**Calculated electron affinity, ionisation energy and minimum direct gap for films that contain aluminium**

For 7 films that contain aluminium we calculated the electron affinity, ionisation energy and minimum direct gap with LAK, using VASP 6.6.1, and the results are collected in the following table. The calculations start from structures that had already been relaxed with HSE06.

```
crystal,crystal structure,film,electron affinity (eV),ionisation energy (eV),minimum direct gap (eV)
SrAlGaS4(100),P4/nbm,11.0 Å,3.209,6.79,3.6
ZnAlAsSe(11-20),R3m,8.0 Å,3.462,5.92,2.7
Al4GaAsP4(010),Cm,5.8 Å,4.920,5.81,1.0
AlCdAsSe(11-20),R3m,6.2 Å,4.148,5.61,1.5
AlBN2(11-20),R3m,5.7 Å,2.390,5.54,3.3
ZnAlSbTe(11-20),R3m,6.5 Å,4.348,5.25,1.0
Al2BAs3(010),Imm2,17.1 Å,3.877,4.89,1.4
```

The 4 crystals that contain arsenic have a mean minimum direct gap of 1.6 eV, the others one of 2.6 eV. Crystals with a larger electron affinity mostly have a smaller minimum direct gap. Not every pair fits. SrAlGaS4(100) has an electron affinity of 3.209 eV and AlBN2(11-20) one of 2.390 eV, so the electron affinity of SrAlGaS4(100) is larger, but the minimum direct gap of SrAlGaS4(100) is larger: 3.6 eV, compared with 3.3 eV for AlBN2(11-20).